## Results for crystals that contain titanium: volume per atom, Young's modulus and elastic constant C12

This table holds calculated volume per atom, Young's modulus and elastic constant C12 for 7 crystals that contain titanium, obtained with MACE-MPA-0+D3(BJ) in MACE.

| crystal | volume per atom (Å³) | Young's modulus (GPa) | C12 (GPa) |
|---|---|---|---|
| Ba2SrTi3O9 (P3m1) | 12.7 | 171.4 | 80.5 |
| TiSn4S10 (P-3m1) | 21.5 | 65.9 | 45.6 |
| Ba2TiPbO6 (Fm-3m) | 14.3 | 194.3 | 83.5 |
| TiO2 (rutile) | 10.5 | 258.3 | 189.5 |
| SrTi2SnO6 (Fm-3m) | 12.1 | 260.4 | 122.7 |
| Zr2TiSe3S3 (P3m1) | 22.1 | 58.5 | 27.7 |
| KScTi2O6 (P4/mmm) | 11.3 | 185.9 | 124.5 |

For elastic constant C12, the extremes were TiO2 at 189.5 GPa and Zr2TiSe3S3 at 27.7 GPa. Crystals with a higher elastic constant C12 mostly had a smaller volume per atom. A counterexample was Ba2TiPbO6 compared with Ba2SrTi3O9. Its elastic constant C12 of 83.5 GPa exceeded the 80.5 GPa of Ba2SrTi3O9, but its volume per atom of 14.3 Å³ was larger than the 12.7 Å³ of Ba2SrTi3O9.